Listed below are 8 crystals that contain tantalum together with their mean nearest-neighbour distance and formation energy. All values were obtained from PBE+D3(BJ) calculations performed in the unnamed plane-wave code.

```
crystal,mean nearest-neighbour distance (Å),formation energy (eV/atom)
Ta3VTe8 (P3m1),2.7598,-0.314
TaSe2 (Pa-3),2.5961,-0.348
Ta2W2Te3S5 (Cm),2.5094,-0.706
Ta3VSe8 (P3m1),2.5665,-0.778
TaMo3Se2S6 (Pm),2.4321,-0.960
Ta3MoSeS7 (P3m1),2.4606,-1.077
Ta3VS8 (P3m1),2.4376,-1.129
Ta5NbSe3O9 (P31m),2.1682,-1.808
```

The mean nearest-neighbour distance ranges from 2.1682 Å for Ta5NbSe3O9 to 2.7598 Å for Ta3VTe8. The mean nearest-neighbour distance and the formation energy broadly increase together: where the mean nearest-neighbour distance is larger, the formation energy is usually higher. The tendency does not hold for Ta3VSe8 and Ta2W2Te3S5. Although the mean nearest-neighbour distance of Ta3VSe8 is larger (2.5665 Å compared with 2.5094 Å), its formation energy, −0.778 eV/atom, is lower than that of Ta2W2Te3S5, −0.706 eV/atom. The mean nearest-neighbour distance rises steadily down the group in the series Ta3VS8 2.4376 Å, Ta3VSe8 2.5665 Å, Ta3VTe8 2.7598 Å.